# Minimum direct gap, mean nearest-neighbour distance and density calculated for crystals that contain bismuth

For 14 crystals that contain bismuth, the minimum direct gap, mean nearest-neighbour distance and density were obtained from PBE+D3 calculations in CP2K and are collected in the following table. The mean atomic mass was obtained from the formula and not from the calculations.

| crystal | minimum direct gap (eV) | mean nearest-neighbour distance (Å) | density (g/cm³) | mean atomic mass (u) |
|---|---|---|---|---|
| Bi4PBrO4 (C2/m) | 0.26 | 2.440 | 8.5 | 101 |
| AgBiO2 (Pmc2_1) | 0.72 | 2.284 | 8.9 | 87 |
| BaLiBi (P-62m) | 0.47 | 3.330 | 5.8 | 118 |
| AgBiO2 (P6_3/mmc) | 1.63 | 2.171 | 7.6 | 87 |
| BiS2 (C2/m) | 1.23 | 2.476 | 6.2 | 91 |
| Bi2Se3 (Pnma) | 0.91 | 2.820 | 7.5 | 131 |
| Bi3SbTe6 (R3m) | 0.15 | 3.112 | 7.3 | 151 |
| Cu3BiP2Cl2 (Fmm2) | 0.34 | 2.333 | 5.4 | 67 |
| BiSbS3 (Cm) | 0.53 | 2.597 | 5.6 | 85 |
| LuBiO3 (P3m1) | 1.53 | 2.303 | 10.0 | 86 |
| InBiO3 (Pnma) | 2.40 | 2.216 | 8.6 | 74 |
| SrBiSbO6 (P312) | 1.65 | 2.126 | 5.9 | 57 |
| Bi2Se3 (R-3m) | 0.20 | 2.927 | 7.5 | 131 |
| BiSb3S6 (Cm) | 0.31 | 2.706 | 5.1 | 77 |

The smallest minimum direct gap is obtained for Bi3SbTe6, with 0.15 eV, and the largest for InBiO3, with 2.40 eV. A larger minimum direct gap is generally accompanied by a smaller mean nearest-neighbour distance, although the trend is not strict. A deviation is observed for Bi2Se3 (Pnma) compared with Bi4PBrO4. Its minimum direct gap is larger (0.91 eV against 0.26 eV), but its mean nearest-neighbour distance (2.820 Å) is larger than that of Bi4PBrO4 (2.440 Å). Averaged over the 6 crystals that contain oxygen, the minimum direct gap is 1.36 eV. For the rest of the table, the average is 0.52 eV.